On the mean nearest-neighbour distance, lattice parameter b and lattice parameter c of crystals of space group Ima2

The table below lists the mean nearest-neighbour distance, lattice parameter b and lattice parameter c of 7 crystals of space group Ima2. All values were calculated with GFN1-xTB using tblite 0.8.0.

```
crystal      mean nearest-neighbour distance (Å)   b (Å)    c (Å)
Al2AsP                                    2.3869  7.8538  11.1162
GaAlP2                                    2.4068  7.9129  11.1992
GaAlAs2                                   2.4383  8.0134  11.3537
AlGa2InAsP3                               2.4166  8.0203  11.4050
AlInP2                                    2.4321  8.1295  11.5120
SiGe5Sn2                                  2.5059  8.3529  11.8072
In2AsP                                    2.5911  8.5108  12.0366
```

When the crystals are sorted by the lattice parameter b, they fall in exactly the same order as when sorted by the lattice parameter c, without exception. When the 3 crystals that contain gallium are taken separately, their lattice parameters b average 7.9822 Å. The other crystals average 8.2118 Å.